Maximum atomic spin moment and density of states near the Fermi level for a set of films with (010) faces that contain cobalt

In the following table, 17 films with (010) faces that contain cobalt are compared by their maximum atomic spin moment and density of states near the Fermi level, each value calculated with PBEsol in the unnamed plane-wave code.

| crystal | crystal structure | film | max. spin moment of an atom (μB) | DOS within 0.2 eV of the Fermi level (states/eV per atom) |
|---|---|---|---|---|
| Fe5CoNi2(010) | Cmm2 | 7.7 Å | 2.9 | 1.04 |
| FeCoRu(010) | – | 8 Å, Ru at the surface | 2.3 | 1.31 |
| Co3B(010) | Pnma | 9.8 Å | 1.4 | 1.15 |
| AlFeCo(010) | – | 8 Å, Al at the surface | 2.3 | 0.79 |
| MnFeCo(010) | – | 8 Å, Mn at the surface | 2.7 | 1.34 |
| FeCo(010) | Imma | 7.9 Å | 2.8 | 0.88 |
| CrCo2Pd3O6(010) | C2/m | 12.8 Å | 2.2 | 0.46 |
| FeCoNi(010) | Imm2 | 3.5 Å | 2.7 | 1.52 |
| Co2CuAg(010) | Cm | 7.7 Å | 1.8 | 0.99 |
| MnFe2Co2(010) | Imm2 | 3.5 Å | 3.1 | 1.27 |
| Fe2Co(010) | Fmmm | 9.9 Å | 2.7 | 0.85 |
| Co2Pd4Si3(010) | Amm2 | 20.6 Å | 0.8 | 0.62 |
| CoPt2Rh(010) | C2/m | 8.1 Å | 2.1 | 1.63 |
| CoCuAg2(010) | C2/m | 5.4 Å | 1.8 | 0.96 |
| Fe3CoNiPd(010) | Amm2 | 7.3 Å | 2.9 | 1.03 |
| Mn2Fe3Co5Ni5(010) | – | 9 Å, Mn at the surface | 3.2 | 1.20 |
| Mn2CoNiP2(010) | P2_1/m | 5.1 Å | 3.0 | 0.72 |

With 1.63 states/eV per atom, CoPt2Rh(010) shows the highest density of states near the Fermi level of the set, whereas CrCo2Pd3O6(010), at 0.46 states/eV per atom, shows the lowest density of states near the Fermi level. Comparing density of states near the Fermi level with maximum atomic spin moment across the table reveals no clear pattern. A mean density of states near the Fermi level of 0.70 states/eV per atom is found for the 3 crystals that contain palladium, compared with 1.12 states/eV per atom for the others.